The table lists 9 crystals that contain beryllium with their elastic constant C33, transverse speed of sound, basal-plane thermal expansion coefficient at 300 K and Grüneisen parameter. I calculated all values with PET-OMAD-S in UPET.

\begin{tabular}{lrrrr}
\hline
crystal & C33 (GPa) & transverse speed of sound (km/s) & basal-plane thermal expansion coefficient at 300 K (×10⁻⁶/K) & Grüneisen parameter at 300 K \\
\hline
BeF2 (P3\_121) & 52.5 & 3.103 & 21.84 & 0.569 \\
BeHgS2 (R3m) & 161.0 & 2.247 & 15.83 & 0.663 \\
ZnBeCdTe3 (P3m1) & 96.2 & 1.900 & -0.20 & 0.678 \\
BeS (wurtzite) & 214.6 & 5.148 & 4.83 & 0.724 \\
MgZnBeTe3 (P3m1) & 90.4 & 2.030 & 7.81 & 0.751 \\
ZnBeS2 (P-4m2) & 128.2 & 3.631 & 5.96 & 0.764 \\
Zn2BeS3 (P3m1) & 162.6 & 3.243 & 6.75 & 0.823 \\
BeO (wurtzite) & 476.7 & 6.883 & 5.85 & 0.995 \\
ZrBeSi (P6\_3/mmc) & 251.3 & 4.850 & 10.71 & 1.082 \\
\hline
\end{tabular}

Of all entries, ZrBeSi shows the largest Grüneisen parameter, 1.082. At the other end is BeF2, with 0.569. Crystals with a larger Grüneisen parameter mostly have a higher elastic constant C33 as well, though not in every case. I note an exception in MgZnBeTe3 and BeHgS2. The Grüneisen parameter is 0.751 for MgZnBeTe3 and 0.663 for BeHgS2, and the elastic constant C33 is 90.4 GPa and 161.0 GPa, so the elastic constant C33 of MgZnBeTe3 is lower.